### Computed band gap, mean nearest-neighbour distance and formation energy for a set of crystals that contain aluminium

For 9 crystals that contain aluminium, the band gap, mean nearest-neighbour distance and formation energy were determined by calculation. The method was LDA and the code was VASP. Values of the mean atomic mass are derived from the formula rather than from the calculations.

| crystal | band gap (eV) | mean atomic mass (u) | mean nearest-neighbour distance (Å) | formation energy (eV/atom) |
|---|---|---|---|---|
| LuScAl2O6 (I-42m) | 2.95 | 37 | 1.913 | -3.607 |
| AlInO3 (C2/m) | 2.26 | 38 | 1.911 | -2.584 |
| Sr2NbAlO6 (P4/mmm) | 0.45 | 39 | 2.059 | -3.411 |
| Al2Cu (I4/mcm) | 0.00 | 39 | 2.487 | -0.190 |
| ScAl2BiO6 (P4/mmm) | 1.97 | 40 | 1.963 | -2.875 |
| Sc2AlGaIn2N6 (C2) | 2.16 | 42 | 2.114 | -1.023 |
| AlNi (CsCl type) | 0.00 | 43 | 2.457 | -0.711 |
| Al5SbAs2P2 (R3m) | 0.16 | 47 | 2.416 | -0.412 |
| AlPt3 (Cu3Au type) | 0.00 | 153 | 2.728 | -0.719 |

The 3 crystals that contain scandium have a mean band gap of 2.36 eV, compared with 0.48 eV for the remainder. A larger band gap is, for the most part, accompanied by a smaller mean nearest-neighbour distance. LuScAl2O6 and AlInO3 run counter to this tendency. The band gap of LuScAl2O6 (2.95 eV) exceeds that of AlInO3 (2.26 eV), whereas the mean nearest-neighbour distance of LuScAl2O6 (1.913 Å) is larger than that of AlInO3 (1.911 Å). It is well established that LDA tends to underestimate band gaps relative to experiment.